**A table of effective hole mass and band gap for crystals of space group I4/mcm**

For this exercise we took 12 crystals of space group I4/mcm and calculated their effective hole mass and band gap with r2SCAN, using GPAW. The results are in the table. Note for beginners: the mean atomic mass was obtained from the chemical formula alone, not from the calculations.

```
crystal  hole mass (mₑ)  band gap (eV)  mean atomic mass (u)
CsHF2              2.83          7.317                  43.0
SrHfO3             2.13          4.664                  62.8
KPb2Br5            1.41          3.346                 106.6
KSn2Br5            1.45          2.585                  84.5
KGe2Br5            2.10          2.303                  73.0
YTlSe2             0.49          1.608                 112.8
KInTe2             0.64          1.359                 102.3
AlTlTe2            0.52          0.911                 121.6
AlGaTe2            0.37          0.570                  88.0
CdPbTe2            1.12          0.460                 143.7
SrPbO3             0.58          0.443                  68.6
AlGaS2             0.45          0.379                  40.2
```

Of all the crystals, CsHF2 had the largest effective hole mass (2.83 mₑ), while AlGaTe2 had the smallest (0.37 mₑ). Next we compared the effective hole mass with the band gap. Crystals with a larger effective hole mass mostly had a larger band gap as well, though not in every case. The trend breaks for CdPbTe2 and YTlSe2. Although the effective hole mass of CdPbTe2 is larger (1.12 mₑ, compared with 0.49 mₑ for YTlSe2), the band gap of CdPbTe2 is smaller (0.460 eV, compared with 1.608 eV). We found a further exception when we compared KGe2Br5 with KPb2Br5. The effective hole mass of KGe2Br5 was larger, at 2.10 mₑ against 1.41 mₑ, while its band gap was smaller, at 2.303 eV against 3.346 eV.